The table below lists maximum shift of a host atom, defect formation energy and outward shift of the neighbours for 12 point defects in crystals that contain mercury, all calculated with PBEsol in VASP 6.6.1.

| crystal | crystal structure | defect | max. shift of a host atom (Å) | defect formation energy (eV) | mean outward shift of neighbours (Å) |
|---|---|---|---|---|---|
| HgCdTe2 | R3m | Cd-on-Hg antisite, cell of 28 atoms | 0.01 | -0.449 | -0.01 |
| LiHg | CsCl type | Hg vacancy, cell of 31 atoms | 0.08 | 1.040 | -0.07 |
| Hg6Te3Se2S | P3m1 | S-on-Se antisite (site 2 of 2), cell of 36 atoms | 0.11 | 0.143 | -0.09 |
| Hg | P6/mmm | Hg vacancy (14-fold site), cell of 26 atoms | 0.20 | 0.248 | -0.04 |
| Hg3TeS2 | P3m1 | S-on-Te antisite, cell of 24 atoms | 0.26 | -0.199 | -0.19 |
| Zn4Hg2SeS5 | R3m | Zn vacancy (site 1 of 4), cell of 35 atoms | 0.30 | 2.817 | -0.21 |
| ZnHg2Te2Se | Imm2 | Se-on-Hg antisite (next to 4 Te), cell of 30 atoms | 0.32 | 1.517 | 0.02 |
| Hg2TeS | P6_3mc | Hg vacancy (next to 1 S and 3 Te), cell of 31 atoms | 0.38 | 1.013 | -0.34 |
| Mg2ZnHg2Te5 | Cm | Hg vacancy (site 1 of 2), cell of 29 atoms | 0.41 | 1.969 | -0.33 |
| ZnHgSeS | R3m | Hg vacancy, cell of 27 atoms | 0.47 | 1.227 | -0.36 |
| Zn3Hg3TeSe5 | P3m1 | Se-on-Hg antisite (next to 4 Se), cell of 36 atoms | 1.02 | 1.351 | -0.01 |
| Cd3Hg3TeSe5 | P3m1 | Se vacancy (site 3 of 5), cell of 35 atoms | 1.58 | 2.235 | -0.20 |

The defect formation energy is highest for the Zn vacancy in Zn4Hg2SeS5, at 2.817 eV, and lowest for the Cd-on-Hg antisite in HgCdTe2, at -0.449 eV. In most cases a higher defect formation energy goes along with a larger maximum shift of a host atom. The Zn vacancy in Zn4Hg2SeS5 goes against this: its defect formation energy is higher than that of the Hg vacancy in ZnHgSeS (2.817 eV against 1.227 eV), yet its maximum shift of a host atom is smaller (0.30 Å against 0.47 Å). Taking the 5 crystals that contain zinc as one group, their mean defect formation energy is 1.776 eV, while the rest of the table averages 0.576 eV.